## Calculated electron affinity, minimum direct gap and ionisation energy of films with (10-10) faces

Calculated electron affinity, minimum direct gap and ionisation energy (method PBEsol, code GPAW) are tabulated for 13 films with (10-10) faces.

```
crystal             crystal structure             film  electron affinity (eV)  minimum direct gap (eV)  ionisation energy (eV)
LiBr(10-10)                  wurtzite           10.7 Å                    2.22                      4.9                     7.1
RbZnBr3(10-10)               P6_3/mmc            6.4 Å                    2.24                      3.4                     5.6
MgO(10-10)                   wurtzite           14.3 Å                    2.57                      3.0                     5.5
MgSe(10-10)                  wurtzite            7.3 Å                    3.60                      2.7                     6.3
Mg3Zn2CdTe6(10-10)               P31m            6.7 Å                    3.39                      2.4                     5.7
AlP(10-10)                   wurtzite           10.0 Å                    3.98                      1.8                     5.7
LiGaS2(10-10)                   P-3m1           18.3 Å                    4.98                      1.4                     6.3
AgCl(10-10)                  wurtzite            7.3 Å                    4.77                      1.4                     6.1
AlSb(10-10)                  wurtzite            7.5 Å                    3.73                      1.2                     4.8
HgSe(10-10)                    P3_121            9.8 Å                    4.62                      1.1                     5.6
Ge(10-10)                         R-3  6.4 Å, H-capped                    3.90                      1.0                     4.8
AlGa3In2As6(10-10)               P31m           18.4 Å                    4.18                      0.7                     4.9
Si(10-10)                    P6_3/mmc  9.9 Å, H-capped                    3.82                      0.7                     4.5
```

Electron affinity and minimum direct gap mostly move in opposite directions in this set. The trend does not hold for LiGaS2(10-10) compared with Si(10-10). With an electron affinity of 4.98 eV against 3.82 eV, LiGaS2(10-10) still has the larger minimum direct gap, 1.4 eV against 0.7 eV.